Listed below are the substitution energy, distance to the site's neighbours and change in volume per atom of 13 carbon-doped crystals, as calculated with PBE in the unnamed plane-wave code.

| crystal | crystal structure | defect | substitution energy (eV) | mean distance to neighbours (Å) | change in volume (%) |
|---|---|---|---|---|---|
| Ti4SN4O | Cm | C-doped, cell of 30 atoms | 3.7 | 2.0155 | 1.4 |
| YSc2InN4 | I-4m2 | C-doped, cell of 32 atoms | 3.5 | 2.3483 | 0.7 |
| Sc2InN3 | Immm | C-doped, cell of 30 atoms | 3.5 | 2.2955 | 0.8 |
| Y2ScAlN4 | R-3m | C-doped, cell of 32 atoms | 3.4 | 2.3359 | 0.9 |
| Si3Ge3N8 | P-6 | C-doped, cell of 42 atoms | 2.9 | 1.8632 | 0.9 |
| AlGaIn5N7 | R3m | C-doped, cell of 42 atoms | 2.8 | 2.1661 | 0.3 |
| Nb2AsP | Imm2 | C-doped, cell of 36 atoms | 2.2 | 2.4253 | -1.9 |
| TaWMoP3 | P3m1 | C-doped, cell of 24 atoms | 1.7 | 2.3669 | -2.2 |
| Hf3ZnN | Cmcm | C-doped, cell of 30 atoms | 1.5 | 2.2656 | 0.6 |
| TaNbN2 | Imm2 | C-doped, cell of 32 atoms | 1.5 | 2.2283 | 0.3 |
| AlGa2PN2 | P3m1 | C-doped, cell of 36 atoms | 0.8 | 1.9965 | -0.6 |
| CrMo7N8 | Cm | C-doped, cell of 32 atoms | 0.7 | 2.1415 | 0.2 |
| Sc3InB | Pm-3m | C-doped, cell of 35 atoms | -1.4 | 2.2874 | -1.3 |

C-doped Ti4SN4O has the highest substitution energy of all entries (3.7 eV), while C-doped Sc3InB has the lowest (-1.4 eV). On the whole, a larger change in volume per atom tends to come with a higher substitution energy. C-doped CrMo7N8 and C-doped TaWMoP3 go against this tendency. With a change in volume per atom of 0.2 %, C-doped CrMo7N8 is above C-doped TaWMoP3 (-2.2 %), while the substitution energy of C-doped CrMo7N8, 0.7 eV, is lower than that of C-doped TaWMoP3, 1.7 eV. Among the entries, 10 crystals contain nitrogen. Their substitution energy averages 2.4 eV, and that of the other crystals 0.8 eV. We treat neutral defects only, with energies for atoms exchanged with the pure elements.